## Calculated formation energies for crystals that contain cadmium

Calculated data: formation energies of 11 crystals that contain cadmium. Method: WC. Program: GPAW 26.7.0. The column for mean atomic mass is not computed. It is taken from the chemical formula.

```json
[
  {"crystal": "ZnCdO2 (R3m)", "mean atomic mass (u)": 52, "formation energy (eV/atom)": -1.1806},
  {"crystal": "Be3CdS4 (P3m1)", "mean atomic mass (u)": 33, "formation energy (eV/atom)": -0.9022},
  {"crystal": "CdZnS2 (P3m1)", "mean atomic mass (u)": 60, "formation energy (eV/atom)": -0.7010},
  {"crystal": "Cd6SeS5 (P3m1)", "mean atomic mass (u)": 76, "formation energy (eV/atom)": -0.6186},
  {"crystal": "In2CdSe4 (P-42m)", "mean atomic mass (u)": 94, "formation energy (eV/atom)": -0.5340},
  {"crystal": "Cd2TeSe (R3m)", "mean atomic mass (u)": 108, "formation energy (eV/atom)": -0.4532},
  {"crystal": "CdPbTe2 (Pmn2_1)", "mean atomic mass (u)": 144, "formation energy (eV/atom)": -0.2800},
  {"crystal": "GaInCdSiAs4 (I-4)", "mean atomic mass (u)": 78, "formation energy (eV/atom)": -0.1718},
  {"crystal": "In2CdSiAs4 (I-42m)", "mean atomic mass (u)": 84, "formation energy (eV/atom)": -0.1442},
  {"crystal": "Cd2Rh (P4/mmm)", "mean atomic mass (u)": 109, "formation energy (eV/atom)": -0.1290},
  {"crystal": "ZnCdSn2Sb4 (I-4)", "mean atomic mass (u)": 113, "formation energy (eV/atom)": -0.0053}
]
```

ZnCdSn2Sb4 has the highest formation energy in the table, -0.0053 eV/atom. ZnCdO2 has the lowest formation energy, -1.1806 eV/atom. Formation energy and mean atomic mass tend to rise together. Where the formation energy is higher, the mean atomic mass is mostly higher. Compare GaInCdSiAs4 with In2CdSe4. GaInCdSiAs4 has the higher formation energy (-0.1718 eV/atom against -0.5340 eV/atom), but its mean atomic mass is lower (78 u against 94 u). A further case runs against the trend. In2CdSiAs4 has a higher formation energy than Cd2TeSe (-0.1442 eV/atom and -0.4532 eV/atom). Even so, the mean atomic mass of In2CdSiAs4 is lower than that of Cd2TeSe (84 u and 108 u). Mean formation energy: -0.7406 eV/atom for the 3 crystals that contain sulfur, -0.3623 eV/atom for the rest.